Overview of minimum direct gap and density for crystals that contain lanthanum

I've put the minimum direct gap and density of 17 crystals that contain lanthanum into the table below. The figures come from PBEsol calculations run in VASP 6.6.1.

| crystal | structure | minimum direct gap (eV) | density (g/cm³) |
|---|---|---|---|
| LaLuCu2Te2O2 | P4mm | 1.23 | 8.13 |
| RbLaSn2O6 | I-42m | 1.49 | 6.87 |
| LaTlSe2 | R-3m | 1.98 | 6.76 |
| LaTaO4 | C2/m | 4.15 | 6.44 |
| LaNbSn2O6 | R-3 | 2.37 | 6.29 |
| La2ScAlO6 | Fm-3m | 3.15 | 6.28 |
| La3AlO6 | P3m1 | 2.83 | 6.24 |
| La2MgZrO6 | P2_1/c | 4.25 | 6.23 |
| La2O3 | Ia-3 | 3.61 | 6.04 |
| LaAlFe2O6 | R3 | 0.59 | 5.75 |
| La4S3O3 | P2/m | 1.21 | 5.50 |
| LaAs | zinc blende | 1.33 | 4.68 |
| LaAlS3 | R-3c | 1.34 | 4.37 |
| LaAlO3 | P-6m2 | 2.20 | 4.35 |
| LaScS3 | P3m1 | 1.87 | 4.17 |
| KLaSiS4 | P2_1/m | 2.53 | 3.16 |
| LaN3O9 | C222_1 | 0.74 | 2.55 |

There is no obvious link between the minimum direct gap and the density here.